## Calculated mean nearest-neighbour distance and formation energy of crystals of four elements

Using MACE-MPA-0+D3(BJ) in MACE 0.3.16, I worked out the mean nearest-neighbour distance and formation energy for 9 crystals of four elements, and these calculated values make up the table below. Unlike the other columns, the mean atomic mass comes straight from the formula rather than from the calculations.

| crystal | mean atomic mass (u) | mean nearest-neighbour distance (Å) | formation energy (eV/atom) |
|---|---|---|---|
| SiGeSnN4 (P2_1/m) | 39.4 | 1.807 | -0.420 |
| SiGe2SnO8 (Cmmm) | 35.0 | 1.866 | -2.100 |
| AlInCu2O4 (P-3m1) | 41.6 | 1.905 | -1.653 |
| Hf2SiSnO8 (Pm) | 52.6 | 1.952 | -2.983 |
| Ba3Ti2SnO9 (Cmmm) | 51.4 | 2.161 | -3.023 |
| AlGaInP3 (C222) | 50.7 | 2.404 | -0.373 |
| Ga4TeSeS2 (P3m1) | 68.7 | 2.430 | -0.560 |
| WMo3Se4S4 (Cm) | 76.3 | 2.448 | -0.815 |
| MgZnCd2Se4 (Pm) | 78.8 | 2.540 | -0.757 |

AlGaInP3 comes out with the highest formation energy in the table, -0.373 eV/atom, whilst Ba3Ti2SnO9 has the lowest formation energy, -3.023 eV/atom. I could not find a clear connection between the mean nearest-neighbour distance and the formation energy in these results. If the table is split into the 4 crystals that contain oxygen and the remainder, the mean formation energy is -2.440 eV/atom for the first group and -0.585 eV/atom for the second.